Net spin moment per atom and band gap on the k-point mesh for a set of crystals that contain lead

For 13 crystals that contain lead, we collect here the net spin moment per atom and band gap on the k-point mesh as obtained from r2SCAN calculations carried out in VASP 6.6.1. Structural relaxation had been carried out beforehand with PBE+U, and these structures were used without change. Zero stands for any gap under 0.1 eV. Note that the mean atomic mass is determined by the composition, not by the calculations.

```
crystal        structure  mean atomic mass (u)  net moment per atom (μB)  gap on the k-point mesh (eV)
LiMn2PbF9           C2/c                    38                      0.61                           0.2
Rb2Ni3PbF12         R-3m                    43                      0.11                           0.5
VPbBO5              P3_1                    44                      0.00                           3.0
Mn3PbO7           P2_1/m                    44                      0.82                           0.0
CrPbBO4             Pnma                    48                      0.00                           2.3
FePb2B2O6         P2_1/c                    53                      0.36                           1.7
Cr2PbO4             Ama2                    54                      0.86                           0.0
Mn2Ge4Pb3O14        P321                    54                      0.35                           0.7
MnSnPbO5            C2/m                    58                      0.38                           0.8
SrMnPbO4      P2_12_12_1                    59                      0.43                           0.7
Ni2Pb2OF6          Fd-3m                    60                      0.00                           1.4
CoGe2Pb2O7       P-42_1m                    61                      0.00                           1.2
VPb2O4          P4_2/mbc                    76                      0.14                           0.6
```

On the whole, the net spin moment per atom is smaller where the band gap on the k-point mesh is larger, although the trend is not strict. Among the departures from this tendency is MnSnPbO5. Its band gap on the k-point mesh of 0.8 eV exceeds the 0.5 eV of Rb2Ni3PbF12, whereas its net spin moment per atom (0.38 μB) is larger than the 0.11 μB found for Rb2Ni3PbF12. The mean net spin moment per atom is 0.52 μB among the 5 crystals that contain manganese and 0.18 μB among the remaining ones.